### Density of states near the Fermi level, basal-plane phonon-limited resistivity at 300 K, c-axis Drude plasma energy and basal-plane product of resistivity and mean free path of crystals of two elements

The following table gives density of states near the Fermi level, basal-plane phonon-limited resistivity at 300 K, c-axis Drude plasma energy and basal-plane product of resistivity and mean free path for 10 crystals of two elements, as calculated by the unnamed code at the r2SCAN level.

| crystal | structure | DOS within 0.2 eV of the Fermi level (states/eV per atom) | basal-plane phonon-limited resistivity at 300 K (μΩ cm) | c-axis Drude plasma energy (eV) | basal-plane product of resistivity and mean free path (×10⁻¹⁶ Ω m²) |
|---|---|---|---|---|---|
| CoRu2 | P-62m | 1.164 | 34.9 | 5.4 | 10.6 |
| Ta2W | P-3m1 | 0.924 | 13.2 | 6.5 | 6.2 |
| NbAu3 | P4/mmm | 0.540 | 11.4 | 4.5 | 7.8 |
| WMo2 | P4/mmm | 0.487 | 6.4 | 7.6 | 7.3 |
| Ag3Au | I4/mmm | 0.261 | 2.6 | 8.6 | 9.8 |
| MoSb | WC type | 0.430 | 23.6 | 4.6 | 15.9 |
| V3Mo2 | R-3m | 0.814 | 14.1 | 5.7 | 7.8 |
| AlNi | WC type | 0.359 | 7.1 | 8.4 | 14.3 |
| V3Pd2 | I4/mmm | 0.867 | 18.1 | 3.2 | 7.9 |
| RhW | P4/mmm | 0.442 | 7.2 | 6.8 | 7.5 |

The highest density of states near the Fermi level in the table is that of CoRu2 (1.164 states/eV per atom), the lowest that of Ag3Au (0.261 states/eV per atom). In most cases, the higher the basal-plane phonon-limited resistivity at 300 K, the higher the density of states near the Fermi level. MoSb departs from the tendency relative to Ta2W: basal-plane phonon-limited resistivity at 300 K 23.6 μΩ cm against 13.2 μΩ cm, density of states near the Fermi level 0.430 states/eV per atom against 0.924 states/eV per atom. Its density of states near the Fermi level is thus lower although its basal-plane phonon-limited resistivity at 300 K is higher.